**Crystals of space group I4/mmm: basal-plane thermal expansion coefficient at 300 K and lattice parameter a**

For 15 crystals of space group I4/mmm we have calculated the basal-plane thermal expansion coefficient at 300 K and lattice parameter a with PBEsol, using Quantum ESPRESSO, and the results are collected in the following table.

| crystal | basal-plane thermal expansion coefficient at 300 K (×10⁻⁶/K) | a (Å) |
|---|---|---|
| NbW2 | 4.4 | 3.1834 |
| TaSi2 | 7.0 | 3.2550 |
| NbAl3 | 8.2 | 3.8208 |
| ZrPd2 | 9.5 | 3.4135 |
| VAl3 | 9.7 | 3.7356 |
| ZrAu2 | 10.6 | 3.5392 |
| ScAu2 | 11.5 | 3.5048 |
| Sc3GaN4 | 12.5 | 4.4322 |
| ScAg2 | 12.5 | 3.5005 |
| YC2 | 13.1 | 3.6217 |
| LaC2 | 13.4 | 3.8906 |
| Sc3AlN4 | 13.6 | 4.4039 |
| Ba2Hg | 19.6 | 4.1519 |
| Al3Cu | 20.8 | 3.8900 |
| Cs2HgO2 | 46.4 | 4.3774 |

The basal-plane thermal expansion coefficient at 300 K tends to follow the lattice parameter a. Crystals whose lattice parameter a is larger mostly show a larger basal-plane thermal expansion coefficient at 300 K, though not in every case. Exceptions exist, and NbAl3 and ScAg2 provide one. Although NbAl3 has the larger lattice parameter a of the two, 3.8208 Å against 3.5005 Å, its basal-plane thermal expansion coefficient at 300 K of 8.2 ×10⁻⁶/K is smaller than that of ScAg2, 12.5 ×10⁻⁶/K. Of all the crystals in the table, Cs2HgO2 has the largest basal-plane thermal expansion coefficient at 300 K, 46.4 ×10⁻⁶/K, and NbW2 the smallest, 4.4 ×10⁻⁶/K.